**Computed volume per atom and density of crystals that contain magnesium**

The volume per atom and density of 15 crystals that contain magnesium were determined by MACE-MPA-0+D3(BJ) calculations in MACE 0.3.16 and are presented below. Unlike the other columns, the mean atomic mass is determined by the formula alone and not by the calculations.

\begin{tabular}{lrrrr}
\hline
crystal & structure & volume per atom (Å³) & density (g/cm³) & mean atomic mass (u) \\
\hline
Mg3ZnSi4As8 & P1 & 22.99 & 3.84 & 53.1 \\
MgZnI2Br2 & Pmm2 & 33.03 & 4.22 & 83.9 \\
MgGa2In2CdO8 & Pm & 12.47 & 6.03 & 45.3 \\
SrMg2N2 & P-3m1 & 14.18 & 3.85 & 32.8 \\
Mg4SiGe & P4/mmm & 20.58 & 2.66 & 33.0 \\
MgZn3SeS3 & Amm2 & 21.01 & 3.91 & 49.4 \\
MgCdSeS & R3m & 25.66 & 4.01 & 61.9 \\
MgCl2 & CdI2 type & 22.20 & 2.37 & 31.7 \\
MgH2 & rutile & 9.70 & 1.50 & 8.8 \\
MgCd3Te2Se2 & Pm & 31.48 & 5.11 & 96.8 \\
MgHf2ZnO6 & R3 & 11.61 & 7.76 & 54.3 \\
MgZnCd2Te4 & Cm & 33.02 & 5.19 & 103.1 \\
MgZrO3 & P4mm & 14.62 & 3.71 & 32.7 \\
Mg3CdO4 & Pm-3m & 10.65 & 4.86 & 31.2 \\
Mg2SeS & P-4m2 & 24.34 & 2.72 & 39.9 \\
\hline
\end{tabular}

Among the crystals considered, MgZnI2Br2 has the largest volume per atom (33.03 Å³), while MgH2 has the smallest (9.70 Å³). Crystals with a higher mean atomic mass tend to have a larger volume per atom. This tendency is not without exceptions. Although MgHf2ZnO6 has the higher mean atomic mass (54.3 u against 31.7 u for MgCl2), its volume per atom of 11.61 Å³ is smaller than that of MgCl2, 22.20 Å³. The comparison of MgCl2 with Mg3CdO4 is instructive: the mean atomic mass is practically equal (31.7 u versus 31.2 u), while the volume per atom differs clearly (22.20 Å³ versus 10.65 Å³). It should be borne in mind that such calculations do not indicate whether every crystal listed can be made. Some are known only on paper.